# Crystals that contain nitrogen: elastic constant C13, bulk modulus and elastic constant C44

The table lists the elastic constant C13, bulk modulus and elastic constant C44 of 11 crystals that contain nitrogen. All values were calculated with PBEsol in the unnamed plane-wave code.

| crystal | structure | C13 (GPa) | bulk modulus (GPa) | C44 (GPa) |
|---|---|---|---|---|
| VMoN2 | P312 | 208.8 | 366 | 285 |
| MgWN2 | P6_3/mmc | 94.0 | 273 | 180 |
| Ta2N | P-31m | 216.1 | 304 | 175 |
| HfTiNbN3 | I4mm | 112.8 | 286 | 116 |
| Li5TiAs2N | P4/mmm | 22.1 | 67 | 54 |
| Zr2Ta2CN | P3m1 | 110.8 | 202 | 42 |
| LaN | wurtzite | 82.3 | 92 | 37 |
| Sn3N4 | P6_3/m | 71.4 | 115 | 34 |
| MgZr2BrN3 | P4/mmm | 45.9 | 147 | 27 |
| Sr6GeSN2 | P4/mmm | 20.1 | 48 | 26 |
| TaAlN | P4/nmm | 98.7 | 156 | 21 |

In most cases, where the bulk modulus is higher, the elastic constant C13 is higher. Not all pairs follow the trend. MgZr2BrN3 has a higher bulk modulus than LaN (147 GPa vs. 92 GPa). Its elastic constant C13 is lower, though: 45.9 GPa vs. 82.3 GPa. Of all entries, VMoN2 shows the highest bulk modulus, 366 GPa. At the other end is Sr6GeSN2, with 48 GPa.